Calculated band gap, volume per atom and effective electron mass of crystals that contain sodium

Below are 6 crystals that contain sodium with their band gap, volume per atom and effective electron mass, calculated with revPBE using SIESTA.

\begin{tabular}{lrrrr}
\hline
crystal & structure & band gap (eV) & volume per atom (Å³) & electron mass (mₑ) \\
\hline
KNaTaNbO6 & Pmmm & 1.7 & 13.0 & 0.4 \\
Na2Li2SeS3 & P3m1 & 0.9 & 21.8 & 0.4 \\
CsNaF2 & R-3m & 5.6 & 21.0 & 0.5 \\
NaLiS2 & P3m1 & 1.2 & 21.0 & 0.5 \\
Na2TaNbO6 & R3 & 2.6 & 12.6 & 0.7 \\
NaLiTaNbO6 & R3 & 3.1 & 12.0 & 1.3 \\
\hline
\end{tabular}

- The volume per atom is largest for Na2Li2SeS3 (21.8 Å³) and smallest for NaLiTaNbO6 (12.0 Å³).
- Ordering the crystals by rising effective electron mass puts them roughly in order of falling volume per atom.
- The tendency does not hold for CsNaF2 and KNaTaNbO6. With 0.5 mₑ, CsNaF2 has a larger effective electron mass than KNaTaNbO6 (0.4 mₑ), while its volume per atom, 21.0 Å³, is larger than that of KNaTaNbO6 (13.0 Å³).
- Averaged over the 3 crystals that contain niobium, the volume per atom is 12.5 Å³. For the others it is 21.3 Å³.